For 15 point defects in crystals that contain gallium, we calculated the maximum gap near the Fermi level, distance to the site's neighbours and change in volume per atom with PBE, using GPAW, and collect the results in the following table.

```
crystal,crystal structure,defect,max. gap near the Fermi level (eV),mean distance to neighbours (Å),change in volume (%)
SrAlGaTe4,I222,"La-doped, cell of 28 atoms",0.630,3.42,-1.796
Ga2CdTe4,I-4,"Li-doped, cell of 35 atoms",1.189,2.77,-1.147
ScAlGaInS6,R3,"Sn-doped, cell of 40 atoms",1.061,2.63,1.695
AlGa2As3,Cm,"Cd-doped, cell of 24 atoms",0.302,2.61,1.486
GaCuSeS,I2_12_12_1,"Hg-doped, cell of 32 atoms",0.262,2.60,1.516
AlGaSbAs,R3m,"Ge-doped, +0.8% biaxial strain in the (0001) plane, cell of 28 atoms",0.387,2.51,0.392
GaAlP2,P-4m2,"Mg-doped, cell of 32 atoms",1.582,2.50,0.930
GaAs,zinc blende,"Al-doped, cell of 32 atoms",0.238,2.48,-0.103
AlGa5As6,R3,"Si-doped, cell of 24 atoms",0.334,2.44,-0.202
GaAlAs2,Cm,8.33% Si,0.807,2.44,-0.202
Ga2CdSe4,C2,"10% Si, +1.5% biaxial strain in the (110) plane",1.229,2.38,0.332
Ga3AlAs4,Amm2,"Be-doped, cell of 32 atoms",0.533,2.30,-1.880
Ga2CS,P3m1,"Cd-doped, +2% biaxial strain in the (0001) plane, cell of 36 atoms",0.651,2.29,0.788
VGaC2,R3m,"Ge-doped, cell of 28 atoms",0.674,2.01,0.679
GaF3,R-3c,"Si-doped, cell of 32 atoms",4.086,1.74,2.082
```

Among the crystals in the table, Si-doped GaF3 has the largest maximum gap near the Fermi level (4.086 eV) and Al-doped GaAs has the smallest maximum gap near the Fermi level (0.238 eV). In this table, the distance to the site's neighbours and the maximum gap near the Fermi level show no clear relation to each other.